Calculations with TPSS in VASP gave the mean nearest-neighbour distance, electron affinity, band gap and ionisation energy of the 15 single layers listed here.

```
crystal      mean nearest-neighbour distance (Å)  electron affinity (eV)  band gap (eV)  ionisation energy (eV)
BN                                         1.450                   0.981            4.8                     5.8
AlB3N4                                     1.501                   1.313            4.3                     5.6
AlBN2                                      1.539                   1.766            3.6                     5.3
AlN                                        1.800                   2.209            3.1                     5.3
Al3BN4                                     1.623                   2.218            3.1                     5.4
BiSb3Te4SeS                                2.955                   4.374            0.7                     5.1
PbBi2Te4                                   3.149                   4.399            1.1                     5.5
BiSb3Te4Se2                                2.989                   4.402            0.7                     5.1
NiI2                                       2.739                   4.833            0.6                     5.4
Sb2Se3                                     2.848                   4.908            0.6                     5.5
Ge2Sb2S5                                   2.692                   4.923            0.7                     5.6
NiBr2                                      2.547                   5.101            1.1                     6.2
NiCl2                                      2.399                   5.308            1.5                     6.8
NiF2                                       2.028                   5.384            2.1                     7.4
TiO2                                       1.980                   5.586            2.8                     8.4
```

The mean band gap was 3.8 eV for the 5 crystals that contain nitrogen, and 1.2 eV for the rest. Crystals with a larger band gap mostly had a smaller mean nearest-neighbour distance. PbBi2Te4 was an exception when compared with NiI2. Its band gap was larger, 1.1 eV against 0.6 eV, and yet its mean nearest-neighbour distance was larger, 3.149 Å against 2.739 Å. A further case was recorded for BiSb3Te4Se2 and Sb2Se3: although the band gap of BiSb3Te4Se2 (0.7 eV) was larger than that of Sb2Se3 (0.6 eV), the mean nearest-neighbour distance of BiSb3Te4Se2 (2.989 Å) was larger than that of Sb2Se3 (2.848 Å).